### Maximum zone-centre phonon frequency without LO shift, Debye temperature and density in crystals of four elements from calculations

The table below gives the maximum zone-centre phonon frequency without LO shift, Debye temperature and density for 14 crystals of four elements. All numbers come from SevenNet-l3i5 calculations run in SevenNet.

| crystal | structure | max. phonon at Γ, no LO shift (cm⁻¹) | elastic Debye temperature (K) | density (g/cm³) |
|---|---|---|---|---|
| Cs2TiI3Br3 | R3m | 217 | 81.98 | 4.10 |
| Zr2HfTiN2 | Pm | 489 | 274.77 | 7.94 |
| LaRe2SiC | Cmcm | 767 | 277.61 | 11.04 |
| NiPd3Ir2Si3 | Pm | 403 | 280.31 | 11.28 |
| NiCuAgPd | Cm | 233 | 297.70 | 9.85 |
| Hf3Ta3C2N | P3 | 495 | 310.60 | 13.70 |
| MnFe2Co5Pt4 | Pmmm | 240 | 369.44 | 13.56 |
| HfTiTa2N4 | P2/m | 536 | 402.48 | 12.43 |
| MgCdSn2O6 | R3 | 596 | 426.19 | 6.20 |
| TaAg2SbO6 | R-3 | 832 | 433.45 | 8.28 |
| ScGaCuO4 | R3m | 620 | 443.01 | 4.95 |
| Sc2ZrSiO7 | Cm | 990 | 449.19 | 3.59 |
| LaTiAsO6 | P312 | 662 | 458.12 | 5.10 |
| Mg2HfGeO6 | R3 | 661 | 534.95 | 6.05 |

When the maximum zone-centre phonon frequency without LO shift is higher, the Debye temperature is usually higher too. Comparing LaRe2SiC and HfTiTa2N4 shows an exception. The maximum zone-centre phonon frequency without LO shift is higher for LaRe2SiC (767 cm⁻¹) than for HfTiTa2N4 (536 cm⁻¹). The Debye temperature, however, is lower for LaRe2SiC (277.61 K) than for HfTiTa2N4 (402.48 K). The 6 crystals that contain oxygen have a mean Debye temperature of 457.49 K. The other crystals have a mean Debye temperature of 286.86 K. Of all crystals in the table, Mg2HfGeO6 has the highest Debye temperature, at 534.95 K. Cs2TiI3Br3 has the lowest Debye temperature, at 81.98 K.